## Density, volume per atom and formation energy computed for a set of crystals of space group P3m1

Computed values of the density, volume per atom and formation energy are given for 15 crystals of space group P3m1. We used MACE-MPA-0+D3(BJ) within MACE. We list the mean atomic mass for reference. It derives from the formula, not from the calculations.

```
crystal,density (g/cm³),volume per atom (Å³),formation energy (eV/atom),mean atomic mass (u)
Ti3SnO8,2.08,25.9,-2.64,32.5
SiSeS,3.95,19.5,-0.51,46.4
AlGa2AsP2,3.99,21.0,-0.43,50.5
Si5SnC6,4.09,11.2,-0.08,27.6
SiGeN2,4.14,12.9,-0.55,32.2
ZnS,4.15,19.5,-0.87,48.7
Al2GaN3,4.26,10.8,-1.24,27.6
Zn3Be2HgS6,4.52,18.6,-0.77,50.6
Zn2PI,4.73,25.3,-0.37,72.2
In4I3Cl,4.85,37.5,-0.66,109.4
In8Te2Se3S3,5.17,30.3,-0.46,94.2
CeSO,5.31,19.6,-2.67,62.7
InAlN2,5.48,12.9,-0.70,42.5
CuSbPI,6.13,23.2,-0.08,85.8
Hf2Se3S,7.42,23.3,-1.46,104.3
```

A higher mean atomic mass usually goes with a larger volume per atom in this set. Compare Zn3Be2HgS6 with Ti3SnO8. The mean atomic mass is higher for Zn3Be2HgS6 (50.6 u against 32.5 u). The volume per atom is smaller for Zn3Be2HgS6 (18.6 Å³ against 25.9 Å³). Averaged over the 3 crystals that contain nitrogen, the volume per atom is 12.2 Å³. The other crystals give a mean of 22.9 Å³. With mean atomic masses of 32.5 u and 32.2 u, Ti3SnO8 and SiGeN2 are almost equal in mean atomic mass. Their volumes per atom, 25.9 Å³ and 12.9 Å³, are well apart. In4I3Cl has the largest volume per atom in the table, at 37.5 Å³. Al2GaN3 has the smallest, at 10.8 Å³.